## Ionisation energy, mean nearest-neighbour distance and minimum direct gap of films that contain scandium

Using r2SCAN in the unnamed code, the ionisation energy, mean nearest-neighbour distance and minimum direct gap were calculated for 6 films that contain scandium, and the results are tabulated below.

| crystal | crystal structure | film | ionisation energy (eV) | mean nearest-neighbour distance (Å) | minimum direct gap (eV) |
|---|---|---|---|---|---|
| YSc2InN4(100) | I-4m2 | 6.9 Å | 3.804 | 2.230 | 1.187 |
| YSc2N3(010) | C2/m | 14.8 Å | 2.892 | 2.210 | 0.657 |
| ScInCdO4(11-20) | R3m | 5.2 Å | 5.531 | 2.043 | 1.886 |
| Sc3AlN4(010) | C2/m | 4.7 Å | 3.673 | 2.010 | 0.690 |
| Sc3Al2N5(100) | C2/m | 3.5 Å | 4.976 | 1.982 | 1.249 |
| ScAlGaN3(11-20) | P3m1 | 9.7 Å | 4.674 | 1.905 | 2.308 |

Values of ionisation energy range from 2.892 eV for YSc2N3(010) to 5.531 eV for ScInCdO4(11-20). As a tendency, a larger minimum direct gap goes with a higher ionisation energy. ScAlGaN3(11-20) and ScInCdO4(11-20) run against this: ScAlGaN3(11-20) has the larger minimum direct gap (2.308 eV against 1.886 eV), yet its ionisation energy is lower, 4.674 eV against 5.531 eV.